### Volume per atom, band gap, effective electron mass and effective hole mass of crystals that contain magnesium, a worked exercise

For this exercise we take 8 crystals that contain magnesium and tabulate their volume per atom, band gap, effective electron mass and effective hole mass. Every value was calculated with vdW-DF-C09, using SIESTA.

```
crystal      structure  volume per atom (Å³)  band gap (eV)  electron mass (mₑ)  hole mass (mₑ)
MgZnCd2Se4          Cm                26.654           1.11                0.10            0.27
Mg2Zn2CdSe5       Imm2                25.557           1.51                0.13            0.39
CsKMg2F6         Fm-3m                13.917           6.70                0.46            1.18
MgZn2CdO4           Pm                13.415           0.86                0.18            0.52
MgZnO2            Ima2                12.026           1.83                0.25            0.78
MgF2            rutile                11.081           6.84                0.52            3.04
MgSc2SiO6        P-6m2                10.756           1.95                0.61            1.64
MgGeN2            R-3m                 9.752           2.07                0.38            0.68
```

Of all the crystals listed, MgSc2SiO6 has the largest effective electron mass (0.61 mₑ) and MgZnCd2Se4 the smallest (0.10 mₑ). As a general tendency, where the effective hole mass is larger, the effective electron mass is larger too. Compare MgZnO2 with MgGeN2: MgZnO2 has the larger effective hole mass, 0.78 mₑ as against 0.68 mₑ, and yet its effective electron mass (0.25 mₑ) is smaller than that of MgGeN2 (0.38 mₑ). If we group together the 4 crystals that contain zinc, their effective electron masses average 0.17 mₑ. The other crystals average 0.49 mₑ.